For 8 crystals with the cubic Laves structure that contain platinum, the elastic constant C11 and elastic constant C12 given in the table were obtained from PBEsol calculations performed with VASP 6.6.1.

\begin{tabular}{lrr}
\hline
crystal & C11 (GPa) & C12 (GPa) \\
\hline
SrPt2 & 200.1 & 105 \\
Cu2Pt & 277.5 & 174 \\
NaPt2 & 219.7 & 104 \\
BaPt2 & 181.0 & 97 \\
YPt2 & 272.5 & 141 \\
CaPt2 & 222.4 & 118 \\
LiPt2 & 226.4 & 119 \\
ScPt2 & 292.2 & 157 \\
\hline
\end{tabular}

In general, a higher elastic constant C12 goes along with a higher elastic constant C11 in this set. For SrPt2 and NaPt2 the tendency does not hold. With 105 GPa, the elastic constant C12 of SrPt2 is higher than the 104 GPa of NaPt2, yet its elastic constant C11, 200.1 GPa, is lower than 219.7 GPa. Replacing one element by its heavier group neighbour lowers the elastic constant C11 at each step of the series CaPt2 222.4 GPa, SrPt2 200.1 GPa, BaPt2 181.0 GPa.